Mean nearest-neighbour distance and density of crystals of space group Pa-3

9 crystals of space group Pa-3 with their mean nearest-neighbour distance and density, calculated with PBEsol in VASP. The mean atomic mass is not a calculated result. It follows from the formula.

| crystal | mean atomic mass (u) | mean nearest-neighbour distance (Å) | density (g/cm³) |
|---|---|---|---|
| HfTe2 | 145 | 2.8757 | 8.36 |
| TaTe2 | 145 | 2.7872 | 9.28 |
| MoTe2 | 117 | 2.7500 | 7.90 |
| ReTe2 | 147 | 2.6692 | 10.79 |
| NbAs2 | 81 | 2.5727 | 6.47 |
| SiP2 | 30 | 2.2362 | 3.24 |
| CoS2 | 41 | 2.2058 | 5.20 |
| HfV2O7 | 39 | 1.7333 | 3.74 |
| SiN2 | 19 | 1.6065 | 4.25 |

On the whole, the larger the mean nearest-neighbour distance, the higher the mean atomic mass. For HfTe2 the mean nearest-neighbour distance is larger than for ReTe2 (2.8757 Å, 2.6692 Å), but the mean atomic mass is lower (145 u, 147 u).